Calculated band gap and electron affinity, films that contain silicon

The following table holds band gap and electron affinity of 16 films that contain silicon, as computed with LDA in GPAW 26.7.0. The structures come from an earlier relaxation with PBE, a different method from the one used here.

| crystal | crystal structure | film | band gap (eV) | electron affinity (eV) |
|---|---|---|---|---|
| Si4GeC(010) | Cm | 3.6 Å | 0.82 | 4.44 |
| CuSi2P3(11-20) | P3m1 | 3.8 Å | 0.82 | 4.52 |
| ZnSiN2(11-20) | P3m1 | 9.2 Å | 1.06 | 4.41 |
| SnSiO4(010) | Cmmm | 9.8 Å | 1.06 | 6.16 |
| SiGe4Sn(11-20) | P3m1 | 6.2 Å, H-capped | 1.09 | 3.60 |
| Si2Sn(110) | Imma | 9.7 Å, H-capped | 1.09 | 3.83 |
| SiGe(110) | zinc blende | 5.9 Å, H-capped | 1.55 | 3.20 |
| Si5Te2S8(110) | – | 10 Å, Te at the surface | 1.56 | 4.06 |
| SiSn(100) | Pmma | 4.2 Å, H-capped | 1.74 | 3.24 |
| SiSe2(110) | I-42d | 8.5 Å | 1.80 | 4.55 |
| SiGeO4(100) | Cmmm | 9.2 Å | 2.25 | 5.84 |
| SiC(110) | zinc blende | 4.7 Å, H-capped | 2.60 | 2.81 |
| Si2N2O(010) | Cmc2_1 | 5.5 Å | 2.72 | 3.71 |
| Si5S8O2(110) | – | 10 Å, O at the surface | 3.04 | 4.35 |
| SiO2(001) | P4_32_12 | 8.8 Å | 3.50 | 4.86 |
| HfSiO4(110) | I4_1/amd | 9.4 Å | 4.17 | 4.02 |

ZnSiN2(11-20) and Si5S8O2(110) have nearly the same electron affinity (4.41 eV and 4.35 eV), but their band gap differs clearly: 1.06 eV against 3.04 eV. The band gap does not follow the electron affinity in any clear way here. The 6 crystals that contain oxygen have a mean band gap of 2.79 eV. The others average 1.41 eV.